The table lists the mean nearest-neighbour distance, electron affinity and band gap of 7 films with (11-20) faces that contain selenium, calculated with LDA in Quantum ESPRESSO 7.5.

```
crystal          crystal structure   film  mean nearest-neighbour distance (Å)  electron affinity (eV)  band gap (eV)
Pb2TeSe(11-20)                R-3m  8.8 Å                                2.877                    4.12            0.8
MgHgSe2(11-20)                P3m1  8.5 Å                                2.527                    4.59            1.4
ZnCdSe2(11-20)                 R3m  8.1 Å                                2.427                    4.36            1.5
ZnHgTeSe(11-20)                R3m  4.2 Å                                2.466                    3.85            1.7
CdHgSeS(11-20)                P3m1  4.2 Å                                2.453                    4.15            1.7
Cd2TeSe(11-20)                P3m1  4.4 Å                                2.583                    3.74            2.1
Zn5Se2S3(11-20)                R3m  3.8 Å                                2.251                    3.41            2.7
```

As a tendency, the band gap is smaller for the crystals with a larger electron affinity. ZnCdSe2(11-20) and Pb2TeSe(11-20) run against this tendency. The electron affinity is 4.36 eV for ZnCdSe2(11-20) and 4.12 eV for Pb2TeSe(11-20), but the band gap of ZnCdSe2(11-20), 1.5 eV, is larger than that of Pb2TeSe(11-20), 0.8 eV. In this set, Zn5Se2S3(11-20) has the smallest electron affinity, 3.41 eV, and MgHgSe2(11-20) the largest, 4.59 eV.